For 11 oxygen-doped crystals, the substitution energy and change in volume per atom were calculated with r2SCAN, using VASP, and are given in the following table.

```
crystal   crystal structure                     defect  substitution energy (eV)  change in volume (%)
BaIr2B2              I4/mmm  O-doped, cell of 25 atoms                     -3.30                   2.2
Y2Sc3N5                Immm  O-doped, cell of 30 atoms                     -3.15                  -0.4
GaIn3N4                P3m1  O-doped, cell of 32 atoms                     -2.26                   0.7
Ti2CN                  R-3m  O-doped, cell of 28 atoms                     -1.93                   0.3
Zr3HfCN3                R3m  O-doped, cell of 32 atoms                     -1.66                   0.1
Hf3CN2                 P2/m  O-doped, cell of 24 atoms                     -1.01                   0.1
ZnS             zinc blende  O-doped, cell of 32 atoms                     -0.75                  -2.8
WN                  WC type  O-doped, cell of 36 atoms                     -0.60                   1.3
Si                  diamond  O-doped, cell of 54 atoms                     -0.08                  -1.4
Si3N4                  P31c  O-doped, cell of 28 atoms                      1.73                   0.7
Al2GaF9                Cmmm  O-doped, cell of 24 atoms                      3.71                   0.6
```

The change in volume per atom ranges from -2.8 % for O-doped ZnS to 2.2 % for O-doped BaIr2B2. A relation between the change in volume per atom and the substitution energy is not apparent from these data.

The defect energies are for neutral defects, with atoms exchanged with the pure elements.